Computed values: minimum direct gaps of crystals of space group Pm that contain nitrogen

Below you will find 12 crystals of space group Pm that contain nitrogen. Their minimum direct gaps were calculated with HSE06@PBE, and GPAW 26.7.0 was the program used. As a preparation step, all crystal structures were relaxed with PBEsol. Keep in mind that the mean atomic mass needs no calculation of this kind, since the formula already fixes it.

| crystal | mean atomic mass (u) | minimum direct gap (eV) |
|---|---|---|
| Al3Ga3In2N8 | 39.5 | 2.3 |
| Hf5GeN8 | 76.9 | 2.5 |
| Al7InN8 | 26.0 | 4.1 |
| Al2GaInN4 | 36.8 | 2.9 |
| SiC2N4 | 15.4 | 4.1 |
| BaPbC2S2N2Cl2 | 53.2 | 4.0 |
| AlGa5N6 | 38.3 | 3.4 |
| Rb2Se2SN2O3 | 43.7 | 2.1 |
| Ga3AlN4 | 36.5 | 3.7 |
| Zr2SiN4 | 38.1 | 3.3 |
| K2PNO6 | 21.9 | 5.3 |
| Al7GaN8 | 23.2 | 5.2 |

Next, compare minimum direct gap and mean atomic mass. In this table, a larger minimum direct gap usually goes along with a lower mean atomic mass. Not every pair follows it. Compare BaPbC2S2N2Cl2 and Al2GaInN4: the minimum direct gap of BaPbC2S2N2Cl2 is 4.0 eV, that of Al2GaInN4 is 2.9 eV, but for the mean atomic mass we find 53.2 u for BaPbC2S2N2Cl2 and 36.8 u for Al2GaInN4, so the mean atomic mass of BaPbC2S2N2Cl2 is higher. A quick scan shows that the minimum direct gap ranges from 2.1 eV for Rb2Se2SN2O3 up to 5.3 eV for K2PNO6.